The table below lists the electron affinity, minimum direct gap and ionisation energy of 8 sheets that contain sulfur, all calculated with HSE06 in VASP. Before these calculations, the crystal structures had been relaxed with PBE+D3(BJ).

| crystal | form | electron affinity (eV) | minimum direct gap (eV) | ionisation energy (eV) |
|---|---|---|---|---|
| Sb2S3 | 3 layers | 5.04 | 0.7 | 5.77 |
| MoS2 | turned 180°, S over Mo | 4.02 | 2.4 | 5.85 |
| WS2 | single layer | 3.63 | 2.4 | 6.06 |
| HfTiS4 | single layer | 5.39 | 1.2 | 6.52 |
| Hf2TiSnS8 | single layer | 5.54 | 1.5 | 6.87 |
| HfS2 | 3 layers | 4.97 | 2.8 | 6.88 |
| ZrS2 | 2 layers | 5.10 | 2.6 | 6.92 |
| SnS2 | 4 layers | 4.99 | 2.5 | 7.19 |

Crystals with a higher ionisation energy mostly also have a larger minimum direct gap. HfTiS4 and MoS2 depart from this pattern. The ionisation energy is higher for HfTiS4 (6.52 eV) than for MoS2 (5.85 eV), yet the minimum direct gap of HfTiS4, at 1.2 eV, is smaller than the 2.4 eV found for MoS2.